## Minimum direct gap and mean nearest-neighbour distance of crystals of space group P6_3/mmc

Using PBEsol as implemented in Quantum ESPRESSO, the minimum direct gap and mean nearest-neighbour distance of 7 crystals of space group P6_3/mmc were calculated. The results are shown below.

| crystal | minimum direct gap (eV) | mean nearest-neighbour distance (Å) |
|---|---|---|
| KLiSe2 | 0.17 | 2.7070 |
| AlInS3 | 1.15 | 2.4154 |
| RbO | 2.27 | 2.1982 |
| KLiTe | 2.39 | 3.0141 |
| LaAuO2 | 2.55 | 2.1013 |
| Mg4Ga2O7 | 2.74 | 1.9587 |
| GeO2 | 2.86 | 1.7184 |

- The mean nearest-neighbour distance ranges from 1.7184 Å for GeO2 to 3.0141 Å for KLiTe.
- In general, the minimum direct gap tends to be smaller where the mean nearest-neighbour distance is larger, though not in every case.
- KLiTe goes against this trend. Its mean nearest-neighbour distance is larger than that of AlInS3, 3.0141 Å against 2.4154 Å. Yet its minimum direct gap is larger, 2.39 eV against 1.15 eV.